**Calculated values of formation energy and volume per atom across crystals that contain molybdenum**

What follows is a table of formation energy and volume per atom for 10 crystals that contain molybdenum, computed with UPET 0.3.1 at the PET-MAD-S 1.6 level. No calculation is needed for the mean atomic mass, which is obtained from the composition given by the formula.

\begin{tabular}{lrrr}
\hline
crystal & formation energy (eV/atom) & volume per atom (Å³) & mean atomic mass (u) \\
\hline
W2MoGe6 (C222) & 0.08 & 14.916 & 99.93 \\
WMo (Fd-3m) & 0.00 & 15.845 & 139.90 \\
WMo4 (Fmmm) & 0.00 & 15.850 & 113.53 \\
NbAl3Cu3Mo (Pm) & -0.04 & 14.183 & 57.55 \\
HfTiW2Mo2 (Imm2) & -0.08 & 17.499 & 130.99 \\
Ti2MoSi2C5 (R3m) & -0.13 & 11.947 & 30.79 \\
Ru3Mo3P2 (Pm) & -0.17 & 14.258 & 81.63 \\
Mo2AsP (Pmc2\_1) & -0.42 & 15.461 & 74.45 \\
Zr3Mo3C2N4 (P3m1) & -0.77 & 11.506 & 53.46 \\
TiMo2SnS8 (C2/m) & -0.82 & 20.445 & 51.25 \\
\hline
\end{tabular}

Of all entries, W2MoGe6 has the highest formation energy, at 0.08 eV/atom, while TiMo2SnS8 has the lowest formation energy, at -0.82 eV/atom. The mean atomic masses and formation energies in the table broadly rise together, so that a crystal with a higher mean atomic mass usually also has a higher formation energy. An example that runs the other way is HfTiW2Mo2, whose mean atomic mass of 130.99 u is higher than the 99.93 u of W2MoGe6, while its formation energy, -0.08 eV/atom, is lower than the 0.08 eV/atom found for W2MoGe6. For the 4 crystals that contain tungsten, the mean formation energy comes to 0.00 eV/atom, against -0.39 eV/atom for the other entries.